Densities of states near the Fermi level of crystals that contain niobium

Calculations with RPBE in VASP were carried out for 13 crystals that contain niobium, and the resulting densities of states near the Fermi level are collected in the table. The structures used were not relaxed with the present method but had been relaxed earlier with PBE. Unlike the other columns, the mean atomic mass is taken from the formula rather than from the calculations.

| crystal | structure | DOS within 0.2 eV of the Fermi level (states/eV per atom) | mean atomic mass (u) |
|---|---|---|---|
| TaNbSe3 | P2_1/m | 0.44 | 102.15 |
| LiZrNbAu | Pmm2 | 0.86 | 97.01 |
| TaNbWC3 | Imm2 | 0.40 | 82.29 |
| TaNb2P3 | Amm2 | 0.21 | 76.61 |
| LiZrNbAg | Pmm2 | 0.95 | 74.73 |
| NbCo6Mo | P4/mmm | 0.83 | 67.81 |
| TaNb2C3 | Amm2 | 0.82 | 67.13 |
| LiZrNbCu | Pmm2 | 0.82 | 63.65 |
| LiZrNbCo | Pmm2 | 0.98 | 62.50 |
| Sr2HfNbO6 | P4/mmm | 0.28 | 54.26 |
| NbVRu2N4 | Cm | 0.52 | 50.25 |
| NbSi2 | P6_422 | 0.37 | 49.69 |
| Sr2TiNbO6 | P4/mmm | 0.23 | 41.20 |

The highest density of states near the Fermi level in the table is found for LiZrNbCo (0.98 states/eV per atom), and the lowest density of states near the Fermi level for TaNb2P3 (0.21 states/eV per atom). Within this table, mean atomic mass cannot be predicted from density of states near the Fermi level in any evident way.